**Density of states near the Fermi level, degree of spin polarisation near the Fermi level, mean nearest-neighbour distance and maximum atomic spin moment of crystals that contain vanadium**

The values in this table are density of states near the Fermi level, degree of spin polarisation near the Fermi level, mean nearest-neighbour distance and maximum atomic spin moment for 20 crystals that contain vanadium, calculated in VASP 6.6.1 at the PBE level.

```
crystal      structure  DOS within 0.2 eV of the Fermi level (states/eV per atom)  degree of spin polarisation (%)  mean nearest-neighbour distance (Å)  max. spin moment of an atom (μB)
V2SiN           P4/mmm                                                      0.932                            13.21                               2.2599                               0.5
Zr2HfVN4          P4mm                                                      0.495                            31.83                               2.1735                               1.5
V6GaPb            Pm-3                                                      1.608                            26.60                               2.4033                               0.2
Nd2VCrO6        P4/mmm                                                      1.531                            80.87                               2.0805                               3.2
VFeRu2         Heusler                                                      0.865                             9.47                               2.5896                               3.0
Zr3VCN3           Amm2                                                      0.394                            11.13                               2.2210                               0.8
VCuS2            P-3m1                                                      0.969                            92.39                               2.4654                               1.8
VAlBi           P3_112                                                      0.608                            28.53                               2.8239                               0.7
Sr2NbVO6        P4/mmm                                                      0.293                            49.06                               2.1543                               1.5
Li2VTe2          P-4m2                                                      0.494                            99.99                               2.7645                               2.6
VFeCoSi          F-43m                                                      0.496                            83.60                               2.4463                               1.1
VPtSi     half-Heusler                                                      0.805                            98.80                               2.5195                               1.0
Zr2VMoN4          P4mm                                                      0.645                            16.32                               2.1246                               1.3
VCo2Ge         Heusler                                                      0.899                            66.05                               2.4983                               1.1
VCo2Si         Heusler                                                      0.875                            56.81                               2.4554                               1.1
VW3Si5            Imm2                                                      0.479                            44.81                               2.6260                               0.8
VCrO3              R-3                                                      0.527                            99.86                               1.9785                               2.5
Mg2VMnO6        P4/mmm                                                      0.213                            36.14                               1.9844                               2.7
La2VCrO6        P4/mmm                                                      0.341                            53.81                               2.1070                               2.6
VWSe4             Cmmm                                                      0.856                            13.11                               2.4830                               0.8
```

For these crystals, knowing the maximum atomic spin moment does not help much in guessing the density of states near the Fermi level. At the top end of the density of states near the Fermi level column sits V6GaPb with 1.608 states/eV per atom. At the bottom end sits Mg2VMnO6 with 0.213 states/eV per atom.